Results for point defects in crystals that contain tin: substitution energy, distance to the site's neighbours and change in volume per atom

In UPET, we ran PET-MAD-S 1.6 calculations on 9 point defects in crystals that contain tin. The table holds the resulting substitution energy, distance to the site's neighbours and change in volume per atom.

```
crystal     crystal structure                      defect  substitution energy (eV)  mean distance to neighbours (Å)  change in volume (%)
Rb4Au7Sn2                R-3m  Ba-doped, cell of 26 atoms                    −0.821                            3.854                 −0.71
SnTe                rock salt  Cl-doped, cell of 32 atoms                    −0.449                            3.248                 −0.02
Ni2CuSn                  Amm2  Ga-doped, cell of 32 atoms                    −0.433                            2.580                 −1.46
Ge2SnTe2Se                 Cm  Au-doped, cell of 24 atoms                     0.116                            3.049                  1.03
Cu2SnBi                 P-6m2  Cd-doped, cell of 32 atoms                     0.176                            2.784                 −0.45
Sn                    diamond  Pb-doped, cell of 32 atoms                     0.270                            2.913                  0.55
Si2GeSnC2                P3m1  Al-doped, cell of 24 atoms                     0.571                            2.366                 −0.19
SiSn                       Cm   B-doped, cell of 32 atoms                     0.944                            2.289                 −2.69
Si2GeSn                  P3m1   C-doped, cell of 32 atoms                     1.392                            2.183                 −3.71
```

Crystals with a higher substitution energy tend to have a smaller distance to the site's neighbours. One exception is Pb-doped Sn, whose substitution energy of 0.270 eV is higher than the −0.433 eV of Ga-doped Ni2CuSn, whilst its distance to the site's neighbours, 2.913 Å, is larger than 2.580 Å. Among the crystals in the table, 3 contain silicon. Their mean substitution energy is 0.969 eV, compared with −0.190 eV for all others. The substitution energy ranges from −0.821 eV for Ba-doped Rb4Au7Sn2 to 1.392 eV for C-doped Si2GeSn. The defects are neutral, and their energies are given for atoms exchanged with the pure elements.